Here we collect the minimum direct gaps of 7 crystals that contain zinc. The values come from calculations with PBEsol+D3(BJ), run in GPAW. A separate relaxation with PBEsol gave the crystal structures used here. The mean atomic mass comes from the chemical formula, not from the calculations.

| crystal | minimum direct gap (eV) | mean atomic mass (u) |
|---|---|---|
| ZnGeN2 (Pna2_1) | 1.869 | 41.5 |
| MgZn2CdTe4 (Cm) | 1.182 | 97.2 |
| ZnBe3Cd2Te3Se3 (P31m) | 1.354 | 78.1 |
| MgZn2CdS4 (Cm) | 1.897 | 49.5 |
| MgZnCdO3 (Cm) | 0.801 | 41.7 |
| MgZn2CdO4 (Cm) | 0.724 | 41.4 |
| MgZn2CdSe4 (Cm) | 1.198 | 72.9 |

The minimum direct gap ranges from 0.724 eV for MgZn2CdO4 to 1.897 eV for MgZn2CdS4. In this set, the minimum direct gap does not follow the mean atomic mass in any clear way. Compare ZnGeN2 and MgZn2CdO4. Their mean atomic mass is almost equal, at 41.5 u and 41.4 u. Their minimum direct gap differs, at 1.869 eV and 0.724 eV. Calculations of this kind cannot tell whether each crystal can be made. Some of them are known only on paper.